**Computed values for titanium-doped crystals that contain silicon: change in volume per atom, distance to the site's neighbours and gap between filled and empty levels**

Below, the change in volume per atom, distance to the site's neighbours and gap between filled and empty levels of 9 titanium-doped crystals that contain silicon are shown. These values were obtained from r2SCAN calculations in the unnamed plane-wave code.

```
crystal    crystal structure                      defect  change in volume (%)  mean distance to neighbours (Å)  gap between filled and empty levels (eV)
Y2Si2O7                 C2/m  Ti-doped, cell of 44 atoms                 -2.37                            2.098                                       1.1
Mg2SiSnO6                 R3  Ti-doped, cell of 40 atoms                 -1.20                            1.978                                       4.0
In2Si2O7                C2/m  Ti-doped, cell of 44 atoms                 -1.08                            2.081                                       0.4
HfPtSi                  Pnma  Ti-doped, cell of 24 atoms                 -0.89                            3.008                                       0.0
CdSiP2                 I-42d  Ti-doped, cell of 40 atoms                 -0.31                            2.494                                       0.6
Bi2SiO5               Cmc2_1  Ti-doped, cell of 32 atoms                 -0.09                            2.188                                       0.8
BaSi2                   Pnma  Ti-doped, cell of 24 atoms                  0.18                            2.648                                       0.0
Ba3SiO5               I4/mcm  Ti-doped, cell of 36 atoms                  1.54                            1.804                                       3.7
SiN2                    Pa-3  Ti-doped, cell of 48 atoms                  1.96                            2.009                                       2.2
```

Of all entries, the distance to the site's neighbours of Ti-doped HfPtSi is largest (3.008 Å). That of Ti-doped Ba3SiO5 is smallest (1.804 Å). A tendency is seen between gap between filled and empty levels and distance to the site's neighbours. Where the gap between filled and empty levels is larger, the distance to the site's neighbours is mostly smaller.

Ti-doped Bi2SiO5 is an exception. Its gap between filled and empty levels is larger than that of Ti-doped In2Si2O7 (0.8 eV against 0.4 eV). Yet its distance to the site's neighbours, 2.188 Å, is larger than that of Ti-doped In2Si2O7, 2.081 Å. The crystals that contain oxygen number 5. A mean distance to the site's neighbours of 2.030 Å is found for them, against 2.540 Å for the rest.